**Maximum gap near the Fermi level, defect formation energy and outward shift of the neighbours across point defects in crystals that contain tellurium**

Here are 11 point defects in crystals that contain tellurium with their maximum gap near the Fermi level, defect formation energy and outward shift of the neighbours. The values come from PBEsol calculations run in GPAW.

```
crystal,crystal structure,defect,max. gap near the Fermi level (eV),defect formation energy (eV),mean outward shift of neighbours (Å)
Al2TeSe,–,"Te vacancy, sheet, cell of 35 atoms",1.127,1.9,-0.406
Cd3Te2Se,I-4m2,"Se vacancy, cell of 29 atoms",0.964,2.8,-0.273
BiSbTe2Se,–,"Te vacancy (site 4 of 4), sheet, cell of 19 atoms",0.271,1.1,-0.085
BiSb3Te6,–,"Sb-on-Te antisite (site 3 of 6), sheet, cell of 20 atoms",0.561,1.0,-0.060
W3TeS5,–,"W vacancy (next to 5 S and 1 Te), sheet, cell of 26 atoms",0.685,6.0,-0.057
CsGaTe2,C2/c,"Te vacancy (site 5 of 5), cell of 31 atoms",1.054,2.2,-0.046
Bi3SbTe6,–,"Te-on-Bi antisite (site 1 of 3), sheet, cell of 20 atoms",0.247,1.2,0.017
AlGaTe2,–,"Al-on-Ga antisite, sheet, cell of 36 atoms",1.825,0.0,0.021
MnZnTe2,P-4m2,"Mn-on-Zn antisite, cell of 32 atoms",0.885,1.0,0.032
BiSbTe3,–,"Bi-on-Sb antisite, sheet, cell of 20 atoms",0.847,-0.2,0.059
ZnCdTeSe,R3m,"Cd-on-Zn antisite, cell of 28 atoms",0.633,0.2,0.144
```

Defect formation energy and outward shift of the neighbours tend to move in opposite directions here. The crystals with a higher defect formation energy mostly show a smaller outward shift of the neighbours. This does not hold for the W vacancy in W3TeS5 and the Te vacancy in Al2TeSe, though: the defect formation energy of the W vacancy in W3TeS5 is higher (6.0 eV compared with 1.9 eV), yet its outward shift of the neighbours is larger than that of the Te vacancy in Al2TeSe (-0.057 Å compared with -0.406 Å). Of all the crystals here, the Te vacancy in Al2TeSe has the smallest outward shift of the neighbours, -0.406 Å, and the Cd-on-Zn antisite in ZnCdTeSe the largest, 0.144 Å. The defects are neutral, and their energies refer to atoms exchanged with the pure elements.